GPAW 26.7.0 calculations with LDA provided the density and lattice parameter a of the 8 crystals of space group P-3m1 that contain tin in the table. The mean atomic mass is not a result of the calculations. It follows from the chemical formula.

```
crystal   mean atomic mass (u)  density (g/cm³)  a (Å)
GeSn                        96            5.730   4.24
ZrSnO4                      46            5.733   3.19
ZrSnSe4                     88            6.082   3.74
GeSn2S3                     68            5.248   3.92
ZrSnTe4                    120            6.913   3.95
SnPb2Se3                   128            7.952   4.23
ZnPtSn2                    124           10.345   4.26
ZrSnS4                      56            4.401   3.61
```

Crystals with a higher mean atomic mass generally have a larger lattice parameter a as well. ZrSnSe4 departs from this tendency: its mean atomic mass is higher than that of GeSn2S3 (88 u against 68 u), yet its lattice parameter a is smaller (3.74 Å against 3.92 Å). The 4 crystals that contain zirconium have a mean lattice parameter a of 3.62 Å, the others a mean of 4.16 Å. ZnPtSn2 has the largest lattice parameter a in the table, 4.26 Å. The smallest value, 3.19 Å, belongs to ZrSnO4.